Single layers: minimum direct gap and effective electron mass

In this experiment the minimum direct gap and effective electron mass of 8 single layers were computed with LDA (VWN), and FLEUR MaX-R8.1 was used for all runs. The table collects the results. Lattice and atomic positions were taken from an earlier relaxation carried out with r2SCAN+D3(BJ).

```
crystal   minimum direct gap (eV)  electron mass (mₑ)
InTe                          1.5                0.13
YCl3                          4.8                1.66
Bi2Te2S                       1.1                0.09
PtO2                          2.1                1.32
ZrS2                          1.6                0.49
MgI2                          3.9                0.39
Bi2Te3                        1.2                0.08
WMoSe2S2                      1.5                0.43
```

In the minimum direct gap column, the top value is found for YCl3 and the bottom value for Bi2Te2S, 4.8 eV and 1.1 eV respectively. The effective electron mass and the minimum direct gap move mostly in the same direction: a larger effective electron mass usually goes with a larger minimum direct gap.

The effective electron mass of ZrS2 is larger than that of MgI2, 0.49 mₑ compared with 0.39 mₑ, and still its minimum direct gap is smaller: 1.6 eV for ZrS2, 3.9 eV for MgI2. Averaged over the 3 crystals that contain tellurium, the minimum direct gap is 1.3 eV, and over the remaining ones it is 2.8 eV.